This entry recorded the ionisation energy, electron affinity, minimum direct gap and surface energy of 17 films that contain gallium. All values were calculated at the PBEsol level with Quantum ESPRESSO.

| crystal | crystal structure | film | ionisation energy (eV) | electron affinity (eV) | minimum direct gap (eV) | surface energy (J/m²) |
|---|---|---|---|---|---|---|
| LiGaS2(11-20) | P3m1 | 3.8 Å | 6.57 | 3.4 | 3.2 | 0.276 |
| GaIn2As2N(100) | Imm2 | 3.8 Å | 5.36 | 3.9 | 1.6 | 0.387 |
| GaIn4Sb5(100) | Imm2 | 4.6 Å | 4.81 | 3.8 | 1.2 | 0.388 |
| GaSb(11-20) | wurtzite | 4.3 Å | 5.11 | 3.8 | 1.3 | 0.444 |
| Ga2In2SbAs3(11-20) | R3m | 4.2 Å | 5.09 | 3.7 | 1.5 | 0.452 |
| Ga2In3Sb2As3(11-20) | R3m | 8.6 Å | 4.77 | 4.0 | 0.8 | 0.458 |
| Ga2In3As2P3(11-20) | R3m | 8.2 Å | 5.17 | 4.0 | 1.3 | 0.612 |
| GaInSbP(11-20) | R3m | 6.4 Å | 4.90 | 4.7 | 0.5 | 0.626 |
| GaAs(110) | zinc blende | 12.1 Å | 4.91 | 4.1 | 1.0 | 0.689 |
| Ga2InAsP2(010) | Cm | 8.0 Å | 5.21 | 4.1 | 1.2 | 0.718 |
| AlGa2P3(11-20) | P3m1 | 3.9 Å | 5.74 | 3.8 | 2.0 | 0.742 |
| GaIn2P3(100) | Imm2 | 6.1 Å | 5.25 | 4.8 | 0.9 | 0.775 |
| Ga3AsP2(010) | Imm2 | 11.7 Å | 5.11 | 4.3 | 1.5 | 0.879 |
| Y2AlGaN4(010) | Cm | 7.0 Å | 3.69 | 2.1 | 1.6 | 0.887 |
| Ga3NO3(0001) | P6_3/m | 7.8 Å | 5.37 | 4.6 | 0.7 | 1.164 |
| GaB2N3(100) | Imm2 | 8.2 Å | 5.86 | 3.7 | 2.5 | 1.735 |
| Li3Al2GaO6(100) | C2/m | 4.3 Å | 4.59 | 2.3 | 2.3 | 2.001 |

A larger electron affinity mostly went together with a smaller minimum direct gap. The tendency did not hold for Ga3AsP2(010) and GaIn4Sb5(100). With a larger electron affinity (4.3 eV against 3.8 eV), Ga3AsP2(010) nevertheless had the larger minimum direct gap of the two (1.5 eV against 1.2 eV). No crystal in the table exceeded LiGaS2(11-20) in minimum direct gap, which came to 3.2 eV, and none fell below GaInSbP(11-20), at 0.5 eV.